This table holds calculated volume per atom, density and minimum direct gap for 7 crystals of space group P2_13. The method was PBEsol, and the program GPAW. The mean atomic mass in the table is not a result of the calculations. It follows directly from the chemical formula.

| crystal | volume per atom (Å³) | mean atomic mass (u) | density (g/cm³) | minimum direct gap (eV) |
|---|---|---|---|---|
| CO2 | 11.4 | 15 | 2.14 | 4.2 |
| SiO2 | 15.3 | 20 | 2.18 | 5.7 |
| RhPSe | 16.2 | 71 | 7.28 | 1.4 |
| IrSbS | 18.2 | 115 | 10.55 | 1.5 |
| IrSbSe | 19.6 | 131 | 11.08 | 1.4 |
| K3BiO3 | 20.8 | 53 | 4.28 | 3.4 |
| IrSbTe | 21.7 | 147 | 11.25 | 1.1 |

The volume per atom ranges from 11.4 Å³ for CO2 to 21.7 Å³ for IrSbTe. In general, the density is higher where the volume per atom is larger.

K3BiO3 and IrSbS do not follow the tendency. The volume per atom is 20.8 Å³ for K3BiO3 and 18.2 Å³ for IrSbS, so larger for K3BiO3, while the density of K3BiO3 (4.28 g/cm³) is lower than that of IrSbS (10.55 g/cm³). The density follows from the mean atomic mass and the volume per atom: the first divided by the second, in u per Å³, and multiplied by 1.6605 to convert to g/cm³. Along IrSbS 18.2 Å³, IrSbSe 19.6 Å³, IrSbTe 21.7 Å³, where a single element moves down its group, the volume per atom increases from each member to the next.